Crystals of space group P-3m1, shear modulus, transverse speed of sound and density

I ran HSE06 calculations in the unnamed code on 8 crystals of space group P-3m1 to get their shear modulus, transverse speed of sound and density. The table gives the results.

```
crystal     shear modulus (GPa)  transverse speed of sound (km/s)  density (g/cm³)
Y2O3                         50                              2.99             5.58
Y3Mg2Zn                      33                              2.85             4.03
Ti2VC3                      228                              6.54             5.33
BaCaLi2Bi2                   26                              2.11             5.75
Sc3CoCu2                     47                              2.95             5.39
AlCo2Ge2                     73                              3.14             7.41
Y2S3                         16                              2.02             3.90
Y2Se3                        13                              1.58             5.14
```

If I sort the table by transverse speed of sound, it is also sorted by shear modulus, with no exception. Ti2VC3 has the highest shear modulus in the table, 228 GPa, and Y2Se3 the lowest, 13 GPa.